Calculated maximum atomic spin moments for crystals that contain oxygen

Here we turn to 9 crystals that contain oxygen. Their maximum atomic spin moments, as calculated with LDA+U in GPAW, are listed in the table that follows. The geometries entering these calculations come from a prior relaxation with PBEsol. We should add that the mean atomic mass does not come from the calculations, since it is fixed by the chemical formula alone.

<table>
<tr><th>crystal</th><th>structure</th><th>max. spin moment of an atom (μB)</th><th>mean atomic mass (u)</th></tr>
<tr><td>Li2FeO3</td><td>Cmc2_1</td><td>3.3</td><td>19.6</td></tr>
<tr><td>MgCoO2</td><td>Pmc2_1</td><td>2.5</td><td>28.8</td></tr>
<tr><td>MnO</td><td>rock salt</td><td>4.5</td><td>35.5</td></tr>
<tr><td>ZnCu2SiO4</td><td>P-3m1</td><td>0.0</td><td>35.6</td></tr>
<tr><td>Cu4SiSnO8</td><td>I-4</td><td>0.7</td><td>37.8</td></tr>
<tr><td>Mn2SO</td><td>P2_1/m</td><td>4.3</td><td>39.5</td></tr>
<tr><td>ZnCoSO</td><td>P3m1</td><td>2.6</td><td>43.1</td></tr>
<tr><td>Fe2BiPO6</td><td>R3m</td><td>4.2</td><td>44.8</td></tr>
<tr><td>BaHfFe2O6</td><td>R3</td><td>4.1</td><td>52.4</td></tr>
</table>

The maximum atomic spin moment is largest for MnO, where it reaches 4.5 μB, and smallest for ZnCu2SiO4, where it comes to 0.0 μB. Setting the mean atomic mass beside the maximum atomic spin moment, we see no recognizable trend in the values of this table. Splitting the table into the 3 crystals that contain iron and those that do not, we find mean values of the maximum atomic spin moment of 3.9 μB and 2.4 μB respectively. Compare MnO with ZnCu2SiO4: their mean atomic mass is almost the same, 35.5 u against 35.6 u, while their maximum atomic spin moment stands well apart, 4.5 μB against 0.0 μB.